Point defects in crystals that contain titanium: density of states near the Fermi level and change in volume per atom

I calculated the density of states near the Fermi level and change in volume per atom of 9 point defects in crystals that contain titanium with PBEsol, using VASP 6.6.1, and the table lists the results.

| crystal | crystal structure | defect | DOS within 0.4 eV of the Fermi level (states/eV per atom) | change in volume (%) |
|---|---|---|---|---|
| Ti4V3MoN4 | Pmm2 | 25% S | 0.806 | 10.514 |
| YTiSi | P4/nmm | 25% V | 1.047 | −1.900 |
| TiAl3NiPt | Amm2 | 16.7% Mg | 0.514 | 0.399 |
| HfTi7N8 | C2/m | 12.5% O | 0.411 | 0.331 |
| Ti7Nb3Si6 | P-62m | Zr-doped, cell of 32 atoms | 0.763 | 0.995 |
| TiAl6Mo | P4/mmm | Zr-doped, −1.2% biaxial strain in the (001) plane, cell of 32 atoms | 0.339 | 0.792 |
| HfTi2CN2 | P3m1 | Zr-doped, cell of 24 atoms | 0.353 | 0.359 |
| TiZnCdPd | Pmm2 | 25% Al | 0.733 | 0.760 |
| Ti3Cu | Cu3Au type | W-doped, cell of 32 atoms | 1.393 | −0.321 |

Of the crystals listed, Ti4V3MoN4 with 25% S has the largest change in volume per atom, 10.514 %, and YTiSi with 25% V the smallest, −1.900 %. In this table the change in volume per atom and the density of states near the Fermi level show no clear relation. A mean change in volume per atom of 3.735 % for the 3 crystals that contain nitrogen stands against a mean of 0.121 % for all others.